Quantum ESPRESSO 7.5 calculations at the PBE level were carried out for 8 crystals that contain cadmium, and the resulting Fermi velocity, formation energy and density of states near the Fermi level are tabulated below. Mean atomic masses are obtained from the formulas alone and were not calculated.

| crystal | structure | mean atomic mass (u) | mean Fermi velocity (×10⁵ m/s) | formation energy (eV/atom) | DOS within 0.2 eV of the Fermi level (states/eV per atom) |
|---|---|---|---|---|---|
| Mg2Cd | antifluorite | 53.7 | 9.34 | 0.03 | 0.5 |
| CdSiAs2 | R3m | 72.6 | 3.69 | 0.04 | 0.3 |
| ZrCdCu2 | Heusler | 82.7 | 5.41 | -0.17 | 0.4 |
| MgCd3 | R-3m | 90.4 | 10.70 | -0.04 | 0.3 |
| CdHgAsCl | P3m1 | 105.8 | 2.97 | -0.28 | 0.2 |
| CdHgSbCl | P3m1 | 117.6 | 3.65 | -0.25 | 0.2 |
| CdSnSb2 | R3m | 118.7 | 4.33 | 0.00 | 0.2 |
| Cd3Pb | R-3m | 136.1 | 9.94 | 0.04 | 0.4 |

The Fermi velocity is mostly higher where the density of states near the Fermi level is higher. This tendency is not followed by Mg2Cd and MgCd3. Although Mg2Cd has the higher density of states near the Fermi level (0.5 states/eV per atom against 0.3 states/eV per atom), its Fermi velocity is lower (9.34 ×10⁵ m/s against 10.70 ×10⁵ m/s). The highest Fermi velocity in the table is found for MgCd3 (10.70 ×10⁵ m/s), the lowest for CdHgAsCl (2.97 ×10⁵ m/s).